## A table of Grüneisen parameter, transverse speed of sound and heat capacity at 300 K for crystals that contain potassium

The table below lists the Grüneisen parameter, transverse speed of sound and heat capacity at 300 K of 13 crystals that contain potassium, calculated with PBEsol in Quantum ESPRESSO.

```
crystal         structure  Grüneisen parameter at 300 K  transverse speed of sound (km/s)  isobaric heat capacity at 300 K (J/(K·mol of atoms))
KTaO3    cubic perovskite                         1.484                              4.28                                                 20.35
KYO2                 R-3m                         1.418                              3.58                                                 21.84
KLaO2                R-3m                         1.416                              2.83                                                 22.87
KMgP               P4/nmm                         1.203                              3.18                                                 23.51
K2HCl              P4/mmm                         1.564                              2.46                                                 23.71
KLaS2                R-3m                         1.331                              2.59                                                 24.13
K2PtCl4            P4/mmm                         1.345                              1.56                                                 24.79
KNaSe        half-Heusler                         1.459                              1.79                                                 25.19
RbKF2              P4/mmm                         1.716                              2.20                                                 25.20
K4TeSe             P4/mmm                         1.274                              1.76                                                 25.21
RbKTe        half-Heusler                         1.304                              1.43                                                 25.44
RbKCl2             P4/mmm                         1.631                              1.92                                                 25.77
RbKBr2             P4/mmm                         1.617                              1.55                                                 26.04
```

Among these crystals, KMgP has the smallest Grüneisen parameter (1.203) and RbKF2 the largest (1.716). Knowing the Grüneisen parameter of a crystal here tells you little about its heat capacity at 300 K. The 4 crystals that contain rubidium have a mean Grüneisen parameter of 1.567, the others one of 1.388. A series in which one element moves down its group shows the Grüneisen parameter decreasing at every step: RbKF2 1.716, RbKCl2 1.631, RbKBr2 1.617.